Band gap, electronic permittivity and mean nearest-neighbour distance calculated for crystals of space group P-3m1 that contain fluorine

For 9 crystals of space group P-3m1 that contain fluorine, the band gap, electronic permittivity and mean nearest-neighbour distance were calculated with PBEsol using Quantum ESPRESSO and are given below. The column with the mean atomic mass follows from the formula alone.

| crystal | band gap (eV) | electronic relative permittivity | mean nearest-neighbour distance (Å) | mean atomic mass (u) |
|---|---|---|---|---|
| Cs2SnF6 | 5.548 | 2.32 | 2.24 | 55 |
| K2GeF6 | 6.050 | 2.11 | 2.04 | 29 |
| TiTl2F6 | 3.747 | 3.31 | 2.10 | 63 |
| Cs2TiF6 | 5.048 | 2.48 | 2.15 | 48 |
| Cd2HgF6 | 1.722 | 3.21 | 2.33 | 60 |
| MgCd2F6 | 3.257 | 2.67 | 2.20 | 40 |
| ZnCd2F6 | 2.775 | 2.90 | 2.21 | 45 |
| SrCa2F6 | 6.990 | 2.31 | 2.35 | 31 |
| K2SnF6 | 5.302 | 2.14 | 2.16 | 35 |

In this set, K2GeF6 has the lowest electronic permittivity, 2.11, and TiTl2F6 the highest, 3.31. In general, the electronic permittivity is higher where the mean atomic mass is higher. Cs2SnF6 does not follow this tendency: its mean atomic mass is higher than that of MgCd2F6 (55 u compared with 40 u), yet its electronic permittivity is lower (2.32 compared with 2.67). The 3 crystals that contain cadmium have a mean electronic permittivity of 2.93. For the others, the mean is 2.44.